Minimum optical phonon frequency, band gap, mean nearest-neighbour distance and density of states near the Fermi level across crystals of space group R3m that contain nitrogen

We report minimum optical phonon frequency, band gap, mean nearest-neighbour distance and density of states near the Fermi level of 12 crystals of space group R3m that contain nitrogen, all computed with PBEsol using VASP.

```
crystal	min. optical phonon at Γ (cm⁻¹)	band gap (eV)	mean nearest-neighbour distance (Å)	DOS within 0.2 eV of the Fermi level (states/eV per atom)
B2AsN	221.04	0.000	1.71	0.058
HfTiN2	139.38	0.000	2.01	0.381
TiRuCN	140.08	0.000	2.01	0.680
TiWN	177.70	0.000	2.08	0.556
TaMoN	108.65	0.000	2.14	0.592
AlInSbN	64.65	0.000	2.15	0.252
TiMoN	201.98	0.000	2.07	0.552
ZrHfN2	113.23	0.000	2.10	0.339
HfVCN	160.92	0.000	2.14	0.438
HfSiCN	176.89	0.000	2.07	0.252
TaWCN	126.18	0.000	2.14	0.317
AlSbAsN	-90.53	0.000	2.16	0.079
```

Minimum optical phonon frequency and mean nearest-neighbour distance tend to move in opposite directions across the table. The trend does not hold for TiWN and HfTiN2: with a higher minimum optical phonon frequency (177.70 cm⁻¹ against 139.38 cm⁻¹), TiWN has a larger mean nearest-neighbour distance (2.08 Å against 2.01 Å). The minimum optical phonon frequency is highest for B2AsN, at 221.04 cm⁻¹, and lowest for AlSbAsN, at -90.53 cm⁻¹.

In the phonon table, a negative frequency stands for an imaginary one, which shows that the structure is not stable in this form.